# Crystals of space group I4mm that contain nitrogen: lattice parameter a and density

I ran 11 crystals of space group I4mm that contain nitrogen through GPAW 26.7.0 at the PBEsol level. The table gives their lattice parameter a and density. Not all of these crystals may be possible to make. The calculations do not show that, and some exist only on paper.

```
crystal,a (Å),density (g/cm³)
YScInN3,3.30,6.328
ZrHfNbN3,3.16,9.973
HfRuMoN3,3.13,10.820
HfTiCrN3,3.06,8.878
HfTiNbN3,3.10,9.492
TiTaNbN3,3.06,9.940
Zr2NbCN2,3.20,7.540
Hf2NbCN2,3.18,11.908
TaNb2CN2,3.11,10.552
HfCrAlN3,3.03,8.542
ZrHfCrN3,3.15,9.267
```

The largest lattice parameter a in the table belongs to YScInN3 (3.30 Å). The smallest belongs to HfCrAlN3 (3.03 Å). There is no clear trend between density and lattice parameter a in these crystals. I split the table. The 3 crystals that contain titanium average 3.07 Å in lattice parameter a. The remaining ones average 3.16 Å.